# Table of minimum direct gaps for crystals that contain oxygen

The following table holds results for 7 crystals that contain oxygen, namely their minimum direct gaps. These were computed with TPSS in VASP 6.6.1. Before these calculations, the structures had been relaxed with a different method, PBE. No calculation is involved in the mean atomic mass, which is obtained from the formula.

<table>
<tr><th>crystal</th><th>mean atomic mass (u)</th><th>minimum direct gap (eV)</th></tr>
<tr><td>HfSiO4 (P2_1)</td><td>45.1</td><td>5.1</td></tr>
<tr><td>Ba3ZrHfSnO9 (Amm2)</td><td>63.0</td><td>4.0</td></tr>
<tr><td>KTaAlBiO6 (P4mm)</td><td>55.2</td><td>3.0</td></tr>
<tr><td>HfPbO3 (Amm2)</td><td>86.7</td><td>2.9</td></tr>
<tr><td>HfTi3O8 (Immm)</td><td>37.5</td><td>2.1</td></tr>
<tr><td>PbTiO3 (P4/mbm)</td><td>60.6</td><td>1.7</td></tr>
<tr><td>AlIn2Cu3O6 (C2/m)</td><td>45.3</td><td>1.2</td></tr>
</table>

There is no clear connection here between the mean atomic mass and the minimum direct gap.